## The minimum direct gap and ionisation energy of films with (010) faces as calculated

Here we gather the calculated minimum direct gap and ionisation energy of 12 films with (010) faces. Every value was obtained with PBEsol using GPAW.

```
crystal,crystal structure,film,minimum direct gap (eV),ionisation energy (eV)
TaVCdO6(010),Cm,3.7 Å,2.67,7.51
SiGeN2O(010),Cm,7.5 Å,1.68,6.32
ZnCd3Se3S(010),Cm,10.4 Å,1.53,5.78
Al4AsP3(010),Cm,9.8 Å,1.09,5.62
Al2InAs2P(010),Cm,8.1 Å,1.44,5.35
Mg2ZnHg2Te5(010),Cm,6.8 Å,1.48,5.27
AlIn3As2P2(010),Cm,10.4 Å,1.12,5.14
AlGa2As3(010),Imm2,18.1 Å,1.17,5.10
In4SbAsP2(010),Cm,6.4 Å,0.64,4.97
Si2Sn(010),Imm2,"6.1 Å, H-capped",1.03,4.79
YSc2In2N5(010),Immm,4.7 Å,0.96,4.01
KTlO(010),C2/m,7.2 Å,1.43,3.69
```

The table suggests that the minimum direct gap follows the ionisation energy in the same direction, so that a higher ionisation energy generally goes along with a larger minimum direct gap. A counterexample is provided by Al4AsP3(010), whose ionisation energy of 5.62 eV is higher than the 3.69 eV of KTlO(010), while its minimum direct gap (1.09 eV) is nevertheless smaller than the 1.43 eV of KTlO(010).

Grouping the table in two, the 3 crystals that contain oxygen reach a mean minimum direct gap of 1.93 eV, and the other crystals one of 1.16 eV. The minimum direct gap ranges from 0.64 eV for In4SbAsP2(010) up to 2.67 eV for TaVCdO6(010), so these two crystals mark the smallest and the largest minimum direct gap in the table.